Crystals that contain germanium: effective electron mass, band gap and effective hole mass

The table lists the effective electron mass, band gap and effective hole mass of 7 crystals that contain germanium, calculated with r2SCAN+rVV10 in VASP. The geometries used here had been relaxed with rev-vdW-DF2. Unlike the other columns, the mean atomic mass follows directly from the formula.

```
crystal,structure,electron mass (mₑ),band gap (eV),hole mass (mₑ),mean atomic mass (u)
GeO,Cmce,0.383,2.10,1.090,44
GeSnS2,Pmn2_1,0.248,0.96,0.321,64
Zn2GeO3,P3m1,0.285,0.92,1.857,42
Ge3SnSe4,Cc,0.224,0.84,0.494,82
GeS,Cmcm,0.255,0.53,0.134,52
GeSe,R3m,0.394,0.49,0.138,76
Ge3SnSe3S,R3m,0.212,0.37,0.195,76
```

The effective hole mass is mostly larger where the band gap is larger, though not in every case. The tendency does not hold for GeS and Ge3SnSe3S. Although GeS has the larger band gap, 0.53 eV compared with 0.37 eV, its effective hole mass of 0.134 mₑ is smaller than the 0.195 mₑ of Ge3SnSe3S.